## Minimum optical phonon frequency, density and volume per atom across crystals that contain phosphorus

Here are 14 crystals that contain phosphorus. Their minimum optical phonon frequency, density and volume per atom were calculated with PBEsol in the unnamed code.

```
crystal	structure	min. optical phonon at Γ (cm⁻¹)	density (g/cm³)	volume per atom (Å³)
Al3GaP4	P-43m	113	2.80	20.4
Al2AsP	Pmn2_1	87	3.07	21.6
MgSnP2	I-42d	80	3.43	24.8
Al2GaInP4	P3m1	53	3.49	21.5
Al7As6P	R3	98	3.53	22.5
ZnSiAsP	I2_12_12_1	84	4.15	19.9
AlIn4P5	R3m	39	4.37	24.3
MgSn2P2	R-3m	75	4.92	21.8
SnPI	Cm	23	5.05	30.3
CaFe2P2	I4/mmm	205	5.13	13.8
GaIn5BiP5	Pmm2	14	5.32	26.2
In2SbP	P-4m2	47	5.33	29.8
In4BSb2P3	Cm	-117	5.37	25.0
Ta2WMoP4	Pmm2	74	10.72	14.8
```

A higher minimum optical phonon frequency usually goes with a smaller volume per atom. Compare Al7As6P and Ta2WMoP4: the minimum optical phonon frequency of Al7As6P is higher (98 cm⁻¹ against 74 cm⁻¹), while its volume per atom is larger (22.5 Å³ against 14.8 Å³).

CaFe2P2 tops the table in minimum optical phonon frequency with 205 cm⁻¹, while In4BSb2P3 sits at the bottom with −117 cm⁻¹. Split the table: the 5 crystals that contain indium average 7 cm⁻¹ in minimum optical phonon frequency, the others 93 cm⁻¹. With almost equal minimum optical phonon frequency (75 cm⁻¹ and 74 cm⁻¹), MgSn2P2 and Ta2WMoP4 still differ clearly in volume per atom (21.8 Å³ and 14.8 Å³). Any negative phonon frequency in the table is really an imaginary frequency, so this form of the structure is not stable.